Table of calculated Young's modulus and formation energy for crystals that contain sulfur

Listed below are 13 crystals that contain sulfur together with their Young's modulus and formation energy. Each value is the result of an LDA calculation performed in SIESTA 5.4.2.

```
crystal          Young's modulus (GPa)  formation energy (eV/atom)
NaCuS (P4/nmm)                      90                      -0.813
LiInS2 (P3m1)                       42                      -0.988
PtSeS (P2_1/m)                     114                      -0.463
LiGaS2 (P3m1)                       51                      -1.045
ReTeS (P6_3mc)                      96                      -0.172
HfS2 (P6_3mc)                       66                      -1.784
PdS (NiAs type)                     27                      -0.383
LiAuS2 (Pnnm)                       40                      -0.582
Cd4SO3 (Pm-3m)                     143                      -1.121
PtSnS4 (P2/m)                       87                      -0.576
ZnCd3S4 (P-43m)                     58                      -0.801
BaAg2S2 (P-3m1)                     61                      -1.068
W2S5O (I4/mmm)                     126                      -0.600
```

The Young's modulus and the formation energy do not appear to be related in any systematic way here. Averaged over the 3 crystals that contain lithium, the Young's modulus is 44 GPa. For the others, the average is 87 GPa. The highest Young's modulus in the table belongs to Cd4SO3 (143 GPa), the lowest to PdS (27 GPa).